Crystals that contain gallium, maximum zone-centre phonon frequency without LO shift, transverse speed of sound and longitudinal speed of sound

The table lists maximum zone-centre phonon frequency without LO shift, transverse speed of sound and longitudinal speed of sound for 7 crystals that contain gallium, all computed with PET-MAD-S 1.6+D3(BJ) in UPET. Whether every crystal here can actually be made is not something these calculations tell you. Some are purely hypothetical.

```
crystal       structure  max. phonon at Γ, no LO shift (cm⁻¹)  transverse speed of sound (km/s)  longitudinal speed of sound (km/s)
GaIn4Sb4P            Cm                                300.00                             2.058                                 3.8
Ga3In2SbAs4       I-4m2                                261.64                             2.351                                 4.2
AlGa2Sb2As         Imm2                                349.55                             2.574                                 4.5
Al2Ga3Sb3As2       Imm2                                358.34                             2.606                                 4.5
Ga2CdS4          spinel                                413.39                             2.429                                 5.2
GaRu2P             P2_1                                454.49                             2.898                                 5.4
Al3GaB2N6            P1                                921.18                             6.313                                10.7
```

The highest longitudinal speed of sound belongs to Al3GaB2N6 (10.7 km/s) and the lowest to GaIn4Sb4P (3.8 km/s). A higher longitudinal speed of sound usually goes with a higher maximum zone-centre phonon frequency without LO shift. Compare Ga3In2SbAs4 and GaIn4Sb4P: the longitudinal speed of sound of Ga3In2SbAs4 is higher (4.2 km/s against 3.8 km/s), while its maximum zone-centre phonon frequency without LO shift is lower (261.64 cm⁻¹ against 300.00 cm⁻¹). The longitudinal speed of sound averages 4.2 km/s over the 4 crystals that contain antimony and 7.1 km/s over the rest.